## Electron affinity, surface energy and band gap for a set of films with (10-10) faces

Here are the electron affinity, surface energy and band gap I calculated for 7 films with (10-10) faces, using PBE as implemented in GPAW 26.7.0 with local orbitals.

```
crystal      crystal structure    film  electron affinity (eV)  surface energy (J/m²)  band gap (eV)
HgS(10-10)            wurtzite   3.7 Å                    4.36                   0.18           1.04
AlN(10-10)            P6_3/mmc  14.3 Å                    2.83                   1.91           1.78
AlAs(10-10)           wurtzite   7.0 Å                    3.63                   0.65           1.66
CdTe(10-10)           wurtzite   8.1 Å                    3.90                   0.24           1.44
CdS(10-10)            wurtzite   7.3 Å                    4.36                   0.39           1.66
GaSb(10-10)           wurtzite  15.2 Å                    3.84                   0.40           0.47
InP(10-10)            wurtzite  14.5 Å                    4.19                   0.55           0.90
```

The electron affinity and the surface energy broadly run against each other here, so that a larger electron affinity usually comes with a lower surface energy. Not every pair fits, though. CdS(10-10) has an electron affinity of 4.36 eV and CdTe(10-10) one of 3.90 eV, so CdS(10-10) is the one with the larger electron affinity, and still its surface energy of 0.39 J/m² is higher than the 0.24 J/m² of CdTe(10-10).